## Computed mean nearest-neighbour distance, maximum zone-centre phonon frequency without LO shift and electronic permittivity across crystals of space group Fd-3m

Using LDA in VASP, the mean nearest-neighbour distance, maximum zone-centre phonon frequency without LO shift and electronic permittivity were calculated for 6 crystals of space group Fd-3m, and the results are tabulated below.

| crystal | mean nearest-neighbour distance (Å) | max. phonon at Γ, no LO shift (cm⁻¹) | electronic relative permittivity |
|---|---|---|---|
| GeO2 | 1.7088 | 1105.46 | 2.356 |
| SnO2 | 1.9027 | 970.53 | 2.647 |
| CO2 | 1.3588 | 1405.00 | 2.863 |
| TiO2 | 1.7952 | 1010.85 | 3.246 |
| K3NaS2 | 3.0384 | 213.81 | 3.754 |
| NaLi3S2 | 2.3906 | 543.10 | 4.156 |

CO2 has the highest maximum zone-centre phonon frequency without LO shift (1405.00 cm⁻¹), while K3NaS2 has the lowest maximum zone-centre phonon frequency without LO shift (213.81 cm⁻¹). The mean nearest-neighbour distance and the maximum zone-centre phonon frequency without LO shift put the crystals in exactly opposite orders.